**Computed formation energy, band gap and volume per atom for crystals that contain oxygen**

This table contains formation energy, band gap and volume per atom of 7 crystals that contain oxygen, computed at the RPBE level with SIESTA 5.4.2. Unlike the other columns, the mean atomic mass follows from the formula alone. Calculations with RPBE usually give band gaps smaller than measured ones.

| crystal | formation energy (eV/atom) | mean atomic mass (u) | band gap (eV) | volume per atom (Å³) |
|---|---|---|---|---|
| WMoO4 (Pnc2) | -1.7761 | 57 | 0.000 | 11.26 |
| ZrHfO4 (P2_1) | -3.4757 | 56 | 3.719 | 12.15 |
| LiTaO3 (R3c) | -2.6412 | 47 | 3.677 | 11.17 |
| GaInO3 (R32) | -1.5785 | 47 | 1.127 | 12.15 |
| VZn4AlO8 (P2/m) | -1.7712 | 33 | 0.813 | 10.79 |
| Sc2O3 (R-3c) | -3.4410 | 28 | 4.109 | 12.16 |
| Si3GeO8 (P3) | -2.2575 | 24 | 4.428 | 16.52 |

In general, the volume per atom is larger where the band gap is larger. An exception is seen for LiTaO3 and WMoO4: LiTaO3 has the larger band gap of the two (3.677 eV against 0.000 eV), yet its volume per atom is smaller (11.17 Å³ against 11.26 Å³). Of the listed crystals, Si3GeO8 has the largest volume per atom, at 16.52 Å³, and VZn4AlO8 the smallest, at 10.79 Å³.